**Crystals of the WC type: lattice parameter c, formation energy and volume per atom**

Listed here are 7 crystals of the WC type with their lattice parameter c, formation energy and volume per atom. The values come from calculations with optB86b-vdW, run in VASP.

```
crystal,c (Å),formation energy (eV/atom),volume per atom (Å³)
SiC,2.5717,1.0271,9.1
TaN,2.8919,-1.3669,10.8
NbN,2.8933,-1.2920,11.0
ZrN,2.9106,-1.6002,12.3
CoAg,4.5206,0.4552,14.1
TiAl,4.6421,-0.2560,16.4
ZrTe,3.8864,-0.9465,23.9
```

ZrTe shows the largest volume per atom in the table (23.9 Å³), while SiC shows the smallest (9.1 Å³). A larger volume per atom goes, on the whole, with a larger lattice parameter c. ZrTe runs against this tendency: its volume per atom of 23.9 Å³ is larger than that of CoAg (14.1 Å³), yet its lattice parameter c, 3.8864 Å, is smaller than the 4.5206 Å of CoAg.